**Films with (100) faces: surface energy and work function**

The table lists surface energy and work function for 10 films with (100) faces. All values were calculated with r2SCAN in GPAW.

```
crystal        crystal structure    film  surface energy (J/m²)  work function (eV)
Al2Ru(100)                I4/mmm  15.6 Å                    2.7               4.388
W2MoSi6(100)                Fmmm   9.1 Å                    2.4               4.263
ZrSiSe(100)               P4/nmm   5.4 Å                    1.8               4.484
AlCu8(100)                I4/mmm   7.6 Å                    1.7               4.486
TiSiGe(100)                 Fdd2   3.7 Å                    1.6               4.031
NiRuSiGe(100)               P2_1   9.4 Å                    1.6               4.308
Ca4Bi2O(100)              I4/mmm  11.8 Å                    1.0               3.178
HfGeSe(100)               P4/nmm   3.7 Å                    0.8               4.484
SrScSi4(100)               I-4m2   4.2 Å                    0.8               3.554
AuSnAs(100)                   C2  10.0 Å                    0.5               4.990
```

4.990 eV for AuSnAs(100) is the largest work function listed. The smallest is 3.178 eV, for Ca4Bi2O(100). In this table, surface energy and work function show no clear relation.